We calculated the mean nearest-neighbour distance and density of 18 crystals that contain gallium with PBEsol+D3(BJ), using SIESTA, and the results are collected in the following table. The mean atomic mass is not a calculated quantity but follows directly from the chemical formula.

```
crystal,structure,mean nearest-neighbour distance (Å),mean atomic mass (u),density (g/cm³)
GaInO3,R3c,1.983,46.5,7.011
GaIn3N4,Pm,2.050,58.8,6.783
Ga2InN3,Cm,1.976,49.4,6.488
Ga2O3,R-3c,1.932,37.5,6.399
GaInTe2,R3m,2.672,109.9,5.925
GaIn4Sb5,Imm2,2.738,113.8,5.767
GaCuSe2,I-42d,2.397,72.8,5.625
GaIn5Sb3AsP2,Pm,2.590,95.5,5.515
Ga2InAs3,Imm2,2.472,79.8,5.475
Ga3AsPN,Imm2,2.204,54.8,5.217
Ga4TeSeS2,P3m1,2.430,68.7,4.933
GaF3,R-3c,1.913,31.7,4.728
GaInS3,R-3,2.435,56.1,4.708
Ga3P2N,P3m1,2.152,47.5,4.643
Al2GaSb2As,P3m1,2.547,73.7,4.625
AlGa3P4,P-43m,2.349,45.0,3.742
AlGaS3,R-3,2.368,38.6,3.688
GaAlP2,P-4m2,2.352,39.7,3.285
```

Crystals with a higher mean atomic mass tend to have a larger mean nearest-neighbour distance as well. Not all crystals follow this pattern. The mean atomic mass is higher for GaIn3N4 (58.8 u) than for AlGaS3 (38.6 u), whereas the mean nearest-neighbour distance of GaIn3N4 (2.050 Å) is smaller than that of AlGaS3 (2.368 Å).